Calculated Debye temperature, volume per atom and Poisson's ratio for crystals that contain zinc

The table below lists the Debye temperature, volume per atom and Poisson's ratio of 9 crystals that contain zinc, calculated with PET-OMat-S in UPET 0.3.1.

```
crystal,structure,elastic Debye temperature (K),volume per atom (Å³),Poisson's ratio
Mg3ZnSi2Ge2N8,P1,715.4,11.4,0.248
Zn2GeSnAs4,Ama2,269.0,25.1,0.268
ZnAlSbSe,R3m,266.0,27.1,0.272
NaZnGe,P4/nmm,259.7,21.1,0.253
Zn2TeSe,R-3m,254.4,21.7,0.309
Zn2CdSe2S,I-4m2,252.2,24.3,0.309
ZnCo2Te4,spinel,232.0,23.7,0.304
ZnCdHgSe3,C222_1,190.2,28.0,0.328
Zn2HgTe3,Imm2,181.6,31.8,0.292
```

A higher Debye temperature mostly goes together with a lower Poisson's ratio in this table. Exceptions exist, such as Zn2TeSe compared with Zn2HgTe3. The Debye temperature of Zn2TeSe (254.4 K) is higher than that of Zn2HgTe3 (181.6 K), but its Poisson's ratio (0.309) is higher than 0.292. The mean Poisson's ratio is 0.256 for the 3 crystals that contain germanium and 0.302 for all others in the table.